The table lists minimum direct gap, elastic constant C13, transverse speed of sound and longitudinal speed of sound for 7 crystals that contain cadmium, calculated with PBE in VASP.

\begin{tabular}{lrrrrr}
\hline
crystal & structure & minimum direct gap (eV) & C13 (GPa) & transverse speed of sound (km/s) & longitudinal speed of sound (km/s) \\
\hline
Cd2TeSe & R3m & 0.17 & 26.4 & 1.6 & 3.3 \\
CdSe & wurtzite & 0.53 & 30.8 & 1.7 & 3.5 \\
ZnCdTe2 & I-42d & 0.78 & 32.2 & 1.8 & 3.4 \\
Mg3Cd3Se5S & P3m1 & 1.12 & 32.4 & 1.9 & 4.0 \\
Zn5CdSeS5 & P3m1 & 1.20 & 37.7 & 2.5 & 4.8 \\
Zn2CdHg3S6 & P3m1 & 0.21 & 38.8 & 1.8 & 3.7 \\
CdSnF4 & R-3m & 3.18 & 69.7 & 1.9 & 4.4 \\
\hline
\end{tabular}

Values of minimum direct gap run from 0.17 eV (Cd2TeSe) up to 3.18 eV (CdSnF4). Broadly, a crystal with a larger minimum direct gap also has a higher transverse speed of sound. An exception: CdSe has the larger minimum direct gap (0.53 eV against 0.21 eV for Zn2CdHg3S6) but a lower transverse speed of sound (1.7 km/s against 1.8 km/s).